Calculations with PBE+U, performed in VASP 6.6.1, provide the maximum atomic spin moment, volume per atom and formation energy of the 9 crystals that contain caesium tabulated below. The mean atomic mass is obtained from the formula of each compound and is therefore not an outcome of the calculations.

| crystal | max. spin moment of an atom (μB) | volume per atom (Å³) | mean atomic mass (u) | formation energy (eV/atom) |
|---|---|---|---|---|
| Cs6FeGe2O8 (P-1) | 3.7 | 24.19 | 66.3 | -1.93 |
| CsBaCoO3 (Cmce) | 2.9 | 19.41 | 62.9 | -2.01 |
| CsNiHgF6 (Imma) | 2.3 | 17.30 | 56.2 | -2.16 |
| CsRbMnO3 (Cmce) | 3.1 | 22.01 | 53.6 | -1.77 |
| Cs3ZnNi2F9 (P6_3/mmc) | 1.8 | 16.13 | 50.2 | -2.67 |
| Cs4MnCo3F12 (C2/m) | 4.7 | 17.28 | 49.6 | -2.74 |
| CsVSiO4 (P6_3) | 1.9 | 18.26 | 39.4 | -2.74 |
| CsLiVF6 (Imma) | 1.0 | 16.36 | 33.9 | -3.09 |
| CsNiSi3O8 (C2) | 2.2 | 15.84 | 31.1 | -2.69 |

Crystals with a higher mean atomic mass tend to have a larger volume per atom as well, although the relation is not strict. A counterexample is provided by Cs3ZnNi2F9 and CsVSiO4. The former has the higher mean atomic mass, 50.2 u as opposed to 39.4 u, but the smaller volume per atom, 16.13 Å³ as opposed to 18.26 Å³. The crystals Cs6FeGe2O8 and CsNiSi3O8 mark the two ends of the range in volume per atom, with 24.19 Å³ and 15.84 Å³, respectively. Separating out the 5 crystals that contain oxygen gives a mean volume per atom of 19.94 Å³ for this subset and 16.77 Å³ for the others.